Calculations with PBEsol in Quantum ESPRESSO 7.5 supplied the surface energy and work function for the 14 films that contain platinum listed here.

| crystal | crystal structure | film | surface energy (J/m²) | work function (eV) |
|---|---|---|---|---|
| AlPt3(101) | I4/mcm | 4.5 Å | 2.0 | 5.3 |
| ZnPt3(111) | Cu3Au type | 8.9 Å | 1.7 | 5.3 |
| Cu3Pt(111) | Cu3Au type | 4.2 Å | 1.8 | 5.2 |
| NiPt(11-20) | R-3m | 8.0 Å | 2.5 | 5.1 |
| VNiPt(001) | C2/c | 4.3 Å | 2.3 | 5.0 |
| PdPtSi2(100) | Pmn2_1 | 3.5 Å | 1.4 | 4.9 |
| CoPtSi2(010) | Pmc2_1 | 17.7 Å | 2.4 | 4.8 |
| TiAl3NiPt(010) | Amm2 | 3.9 Å | 1.8 | 4.3 |
| CsRbPt3S4(110) | Fmm2 | 8.3 Å | 0.9 | 4.3 |
| PtSn2(111) | fluorite | 14.9 Å | 0.7 | 4.1 |
| SrIn2Pt(001) | Cmcm | 3.9 Å | 1.0 | 3.7 |
| ZrPtSi(110) | half-Heusler | 4.3 Å | 2.1 | 3.7 |
| HfPtSi2(010) | Pmc2_1 | 6.8 Å | 2.6 | 3.5 |
| BaPt(11-20) | NiAs type | 12.5 Å | 0.7 | 2.6 |

No consistent connection between surface energy and work function can be read from these values.